### Crystals that contain phosphorus: mean nearest-neighbour distance, formation energy and density

PET-OMat-S+D3(BJ) calculations in UPET 0.3.1 gave the mean nearest-neighbour distance, formation energy and density listed here for 11 crystals that contain phosphorus. The mean atomic mass follows directly from the formula.

```
crystal,structure,mean nearest-neighbour distance (Å),formation energy (eV/atom),mean atomic mass (u),density (g/cm³)
In4BiP3,P-43m,2.621,-0.05,95.15,5.55
B3Sb2P,Cmc2_1,2.047,0.13,51.15,5.53
In2AsP,I-42d,2.579,-0.17,83.88,5.16
AlIn3P2N2,Amm2,2.190,-0.15,57.68,5.12
Zn2PI,P3m1,2.406,-0.34,72.16,4.76
AlIn3As2P2,Pm,2.502,-0.23,72.90,4.75
Cd2GeSnP4,Aem2,2.394,-0.05,67.51,4.71
Al3As2P,P3m1,2.406,-0.46,43.63,3.31
B5P3N2,Imm2,1.709,-0.44,17.50,3.22
Sr3PCl3,Pm-3m,2.992,-2.25,57.17,3.10
MgGeP2,Pna2_1,2.366,-0.30,39.72,3.02
```

The highest formation energy belongs to B3Sb2P (0.13 eV/atom), the lowest to Sr3PCl3 (−2.25 eV/atom). Broadly, density and formation energy rise together, so a higher density usually means a higher formation energy. The trend fails for Al3As2P against MgGeP2. With the higher density (3.31 g/cm³ against 3.02 g/cm³), Al3As2P has the lower formation energy (−0.46 eV/atom against −0.30 eV/atom).